# Crystals that contain cobalt: maximum atomic spin moment and volume per atom

The maximum atomic spin moment and volume per atom in this table were calculated for 6 crystals that contain cobalt with PBE+U. The calculations were run in VASP 6.6.1. The mean atomic mass is included for comparison. It follows from the formula and was not calculated.

| crystal | structure | mean atomic mass (u) | max. spin moment of an atom (μB) | volume per atom (Å³) |
|---|---|---|---|---|
| Nb2Co3O8 | C2/c | 37.7 | 2.7 | 12.8 |
| CsFeCoF6 | C2/c | 40.2 | 4.4 | 16.5 |
| Zn2CoSe2O9 | P2_1/m | 35.1 | 2.7 | 14.1 |
| LiHf2CoF11 | C2/m | 42.1 | 2.8 | 13.7 |
| Y2CoO4 | Cmce | 43.0 | 2.6 | 12.6 |
| NbCo5O8 | R-3m | 36.8 | 2.7 | 11.2 |

- Taken as a whole, the table shows a tendency for the maximum atomic spin moment to be larger in crystals whose volume per atom is larger.
- Not every pair follows the pattern. For Zn2CoSe2O9 and LiHf2CoF11, the volumes per atom are 14.1 Å³ and 13.7 Å³, so Zn2CoSe2O9 has the larger volume per atom, yet the maximum atomic spin moments are 2.7 μB and 2.8 μB, and the maximum atomic spin moment of Zn2CoSe2O9 is the smaller one.
- The maximum atomic spin moment is largest for CsFeCoF6 and smallest for Y2CoO4, with values of 4.4 μB and 2.6 μB.